Values of Young's modulus and formation energy for crystals of three elements

This table gives calculated Young's modulus and formation energy for 11 crystals of three elements. The calculations used rVV10 and were run in the unnamed plane-wave code.

```
crystal	Young's modulus (GPa)	formation energy (eV/atom)
Ga4Te3S (Cm)	39.68	-0.403
PtSnS4 (P2/m)	67.36	-0.507
C4S3F4 (P-1)	11.28	-0.530
W2Te3Se (Cm)	71.53	-0.080
BiAsTe3 (C2/m)	46.88	-0.084
ReTeSe (P-3m1)	31.84	0.148
Mo4TeS7 (P3m1)	85.29	-0.838
TiCoCl6 (R3)	28.39	-1.394
Si4Se7S (P3m1)	60.42	-0.272
As3PTe6 (Cm)	47.72	0.045
As2Te2Se (R-3m)	56.84	-0.052
```

The highest Young's modulus belongs to Mo4TeS7 (85.29 GPa), the lowest to C4S3F4 (11.28 GPa). Knowing the formation energy of a crystal in this table gives little indication of its Young's modulus.